## Calculated maximum atomic spin moment, volume per atom and formation energy for crystals of four elements

Listed here are 9 crystals of four elements together with their maximum atomic spin moment, volume per atom and formation energy, which were obtained from PBE+U calculations in VASP 6.6.1. As for the mean atomic mass, it is fixed by the formula and does not depend on the calculations.

```
crystal	structure	max. spin moment of an atom (μB)	mean atomic mass (u)	volume per atom (Å³)	formation energy (eV/atom)
Rb2Na3FeO4	Ibam	4.1	36	18.8	-1.55
Li3MnCo3O8	R-3m	3.1	25	8.9	-1.79
Li4NiSi2O7	Cc	1.8	18	10.3	-2.64
NaLaMnO4	P4/nmm	3.0	40	13.0	-2.58
NaCrAs2O7	P2_1	2.9	31	13.6	-1.95
ZnCoSbO4	P4_322	2.7	44	12.6	-1.56
Li5Fe2Ni5O12	C2	4.2	26	8.9	-1.61
RbLiMnO3	Cmcm	3.0	33	13.1	-1.90
Ca2EuInN3	Cmcm	6.6	56	18.0	-0.71
```

Moving to entries with a larger maximum atomic spin moment, one usually finds that the formation energy is higher as well. This does not hold for NaLaMnO4 compared with ZnCoSbO4. With a larger maximum atomic spin moment, 3.0 μB versus 2.7 μB, NaLaMnO4 nonetheless has a lower formation energy, -2.58 eV/atom versus -1.56 eV/atom.